Below you find the ionisation energy, band gap and electron affinity for 6 films that contain arsenic. The numbers are calculated values. We used WC in PySCF 2.15.1. We did not relax the structures with the same method. That step was done with r2SCAN.

| crystal | crystal structure | film | ionisation energy (eV) | band gap (eV) | electron affinity (eV) |
|---|---|---|---|---|---|
| AlTlAsP(11-20) | P3m1 | 6.2 Å | 5.2 | 0.5 | 4.671 |
| InAs(110) | zinc blende | 4.3 Å | 5.0 | 1.5 | 3.466 |
| CdSnAs2(110) | I-42d | 8.7 Å | 4.8 | 0.7 | 4.165 |
| In3Sb2As(100) | I-4m2 | 6.8 Å | 4.5 | 0.2 | 4.393 |
| Al2SbAs(11-20) | R3m | 8.4 Å | 5.0 | 0.9 | 4.095 |
| Al2InAs3(11-20) | P3m1 | 6.2 Å | 5.2 | 0.5 | 4.714 |

Al2InAs3(11-20) has the largest electron affinity in the table, at 4.714 eV. InAs(110) has the smallest electron affinity, at 3.466 eV. In most cases a larger electron affinity goes with a smaller band gap.

Al2InAs3(11-20) and In3Sb2As(100) break the pattern. Al2InAs3(11-20) has the larger electron affinity, at 4.714 eV against 4.393 eV. Its band gap, 0.5 eV, is larger than the 0.2 eV of In3Sb2As(100). Among the crystals that contain aluminium, 3 in all, the mean electron affinity is 4.493 eV. Among the others it is 4.008 eV.